Table of outward shift of the neighbours and maximum shift of a host atom for point defects in crystals that contain cobalt

Listed here are 17 point defects in crystals that contain cobalt together with their outward shift of the neighbours and maximum shift of a host atom, each obtained from an EAM calculation in LAMMPS.

| crystal | crystal structure | defect | mean outward shift of neighbours (Å) | max. shift of a host atom (Å) |
|---|---|---|---|---|
| Al5Co2 | P6_3/mmc | Co vacancy (12-fold site), cell of 27 atoms | 0.022 | 0.352 |
| ZrCo2 | cubic Laves | Co-on-Zr antisite, cell of 24 atoms | -0.035 | 0.112 |
| Ta4Co3 | P6/mmm | Ta vacancy (15-fold site), cell of 27 atoms | 0.015 | 0.103 |
| Fe2Co3 | I4/mmm | Co vacancy (8-fold site), cell of 24 atoms | -0.096 | 0.097 |
| Al7Co | P-6m2 | Co-on-Al antisite (site 4 of 4), cell of 32 atoms | -0.036 | 0.077 |
| CoAg | R-3m | Co-on-Ag antisite, cell of 32 atoms | -0.051 | 0.070 |
| Al5Co | P2/m | Al-on-Co antisite, +2% biaxial strain in the (001) plane, cell of 24 atoms | 0.046 | 0.065 |
| Co3Au | Cu3Au type | Au-on-Co antisite, cell of 32 atoms | 0.045 | 0.061 |
| CoNiPd | P3m1 | Pd vacancy, cell of 26 atoms | -0.036 | 0.055 |
| CoNiPt | I4mm | Pt-on-Co antisite, cell of 27 atoms | 0.027 | 0.043 |
| CoPd | R-3m | Pd-on-Co antisite, cell of 32 atoms | 0.033 | 0.034 |
| Fe4CoNi3 | Cmmm | Ni vacancy (next to 2 Co, 8 Fe and 2 Ni), cell of 31 atoms | -0.027 | 0.032 |
| FeCoPd | Imm2 | Fe-on-Co antisite, cell of 27 atoms | 0.000 | 0.009 |
| CoNi3Pd4 | R-3m | Ni-on-Co antisite, cell of 32 atoms | 0.003 | 0.005 |
| Fe2Co3Ni3 | P4mm | Co-on-Fe antisite (next to 8 Co and 4 Ni), cell of 32 atoms | 0.001 | 0.004 |
| CoNi3 | I4/mmm | Ni-on-Co antisite, cell of 32 atoms | -0.001 | 0.001 |
| CoNiCu | I4mm | Ni-on-Co antisite, cell of 27 atoms | -0.001 | 0.001 |

For the crystals listed, the outward shift of the neighbours and the maximum shift of a host atom appear to be unrelated in any clear way.